# A worked example: maximum atomic spin moment and formation energy in crystals of space group P-3m1 that contain molybdenum

We calculated the maximum atomic spin moment and formation energy of 8 crystals of space group P-3m1 that contain molybdenum with PBE, running the calculations in VASP 6.6.1. The table gathers the results. One column needs no calculation at all: the mean atomic mass comes straight from the formula.

| crystal | max. spin moment of an atom (μB) | formation energy (eV/atom) | mean atomic mass (u) |
|---|---|---|---|
| Cr2MoO9 | 0.1 | -1.46 | 28.7 |
| CrBe4Mo | 1.3 | -0.24 | 30.7 |
| CrMoN2 | 0.6 | -0.44 | 44.0 |
| MnMoP2 | 1.8 | -0.58 | 53.2 |
| ZrCr4Mo | 0.0 | 0.06 | 65.9 |
| Ga3Ni9Mo2 | 0.0 | 0.14 | 66.4 |
| TaBeNi3Mo | 0.0 | -0.24 | 77.0 |
| WMoSb2 | 0.3 | 0.45 | 130.8 |

In this table, formation energy and mean atomic mass tend to move in the same direction, with a higher formation energy in most cases pairing with a higher mean atomic mass. Not every pair follows this rule. CrBe4Mo has a higher formation energy than MnMoP2 (-0.24 eV/atom against -0.58 eV/atom), yet its mean atomic mass is lower: 30.7 u against 53.2 u. Scanning the formation energy column, you will find the largest value for WMoSb2, at 0.45 eV/atom, and the smallest for Cr2MoO9, at -1.46 eV/atom.